**A table of crystals that contain vanadium with their density of states near the Fermi level, degree of spin polarisation near the Fermi level and maximum atomic spin moment**

Here are 7 crystals that contain vanadium together with their density of states near the Fermi level, degree of spin polarisation near the Fermi level and maximum atomic spin moment. These values are calculated, not measured: the method is MS2, and the program is GPAW. Before these calculations, the crystal structures had been relaxed with PBE+D3(BJ). Note the difference in kind here: the mean atomic mass comes from the formula alone, not from the calculations.

| crystal | structure | DOS within 0.2 eV of the Fermi level (states/eV per atom) | degree of spin polarisation (%) | max. spin moment of an atom (μB) | mean atomic mass (u) |
|---|---|---|---|---|---|
| VMoS4 | P-6m2 | 0.15 | 51.56 | 0.852 | 46 |
| VAsBr | P3m1 | 0.36 | 64.24 | 1.041 | 69 |
| VSn2Se4S2 | C2/m | 0.41 | 56.78 | 1.423 | 74 |
| TaVTe4 | P2/m | 0.43 | 9.08 | 1.548 | 124 |
| NbVS4 | P-6m2 | 0.45 | 6.31 | 0.902 | 45 |
| VAsCl | P3m1 | 0.48 | 25.72 | 0.961 | 54 |
| VTe2 | CdI2 type | 0.54 | 57.16 | 1.327 | 102 |

There is a clear tendency here: where the mean atomic mass is higher, the maximum atomic spin moment is usually larger too. Compare VMoS4 and NbVS4. VMoS4 has the higher mean atomic mass, 46 u against 45 u. But its maximum atomic spin moment, 0.852 μB, is smaller than the 0.902 μB of NbVS4. Of all the crystals listed, TaVTe4 has the largest maximum atomic spin moment, 1.548 μB, while VMoS4 has the smallest, 0.852 μB.